Calculated Poisson's ratio and refractive index of crystals of three elements

Below are 7 crystals of three elements with their Poisson's ratio and refractive index. All values were calculated with PBEsol using the unnamed plane-wave code.

| crystal | Poisson's ratio | long-wavelength refractive index |
|---|---|---|
| CaPb3F8 (Pm-3m) | 0.343 | 1.78 |
| Cs2PtI4 (P4/mmm) | 0.245 | 1.85 |
| Sr3V2O8 (R-3m) | 0.322 | 1.98 |
| SiCN2 (Pmn2_1) | 0.220 | 2.38 |
| In2TeS2 (I4_1md) | 0.235 | 2.47 |
| MgCdTe2 (I-42d) | 0.352 | 2.63 |
| AlGaS3 (R3c) | 0.303 | 2.99 |

Poisson's ratio ranges from 0.220 for SiCN2 to 0.352 for MgCdTe2. Sorting by refractive index gives no recognisable order in Poisson's ratio.